**Table: mean nearest-neighbour distance and density of crystals of space group P2/m**

Below are mean nearest-neighbour distance and density of 10 crystals of space group P2/m. All values come from WC calculations run in SIESTA.

| crystal | mean nearest-neighbour distance (Å) | density (g/cm³) |
|---|---|---|
| ScGaInBN4 | 1.7079 | 4.78 |
| ZrMo3N4 | 2.1769 | 8.67 |
| HfNb2N3 | 2.2023 | 10.29 |
| Zr2HfN3 | 2.2577 | 9.48 |
| RbKBi2F8 | 2.3819 | 5.53 |
| CsRbBi2F8 | 2.4019 | 5.90 |
| FeNi | 2.4604 | 8.74 |
| Al8Cd2NiPt | 2.4850 | 5.23 |
| NiMo | 2.5718 | 9.89 |
| BaNaSi4 | 2.6340 | 3.20 |

Of all entries, HfNb2N3 has the highest density at 10.29 g/cm³, while BaNaSi4 has the lowest at 3.20 g/cm³. In this set, the mean nearest-neighbour distance does not follow the density in any clear way.